## Table of net spin moments per atom for crystals that contain vanadium

For 14 crystals that contain vanadium, the net spin moments per atom were calculated with RPBE, using VASP, and the results are collected in the table. The geometries come from a prior relaxation with PBEsol, a method other than the one used for the properties. No calculation enters the mean atomic mass, which follows from the composition given by each formula.

```
crystal                   net moment per atom (μB)  mean atomic mass (u)
V2Ge2Te5 (P-3m1)                              0.46                  98.3
V3Ga3As8 (P-6)                                0.07                  68.7
Ta2NbVS8 (Pmmm)                               0.13                  63.5
TaVO4 (I4_1md)                                0.33                  49.3
ScTa2VO8 (Imm2)                               0.17                  48.8
KVAg2F6 (Fm-3m)                               0.17                  42.0
RbVF3 (cubic perovskite)                      0.00                  38.7
TiVMo2O8 (P-1)                                0.08                  34.9
NbVO4 (Imm2)                                  0.33                  34.6
VSO (Pmn2_1)                                  0.28                  33.0
TiV2MoO8 (P-1)                                0.30                  31.1
Ti2NbVO8 (Cmm2)                               0.17                  30.6
V2O3 (R-3c)                                   0.45                  30.0
TiV3O8 (C2/m)                                 0.25                  27.4
```

Of all crystals in the table, V2Ge2Te5 has the largest net spin moment per atom, at 0.46 μB, and RbVF3 the smallest, at 0.00 μB. Between the net spin moment per atom and the mean atomic mass, no consistent trend can be seen here.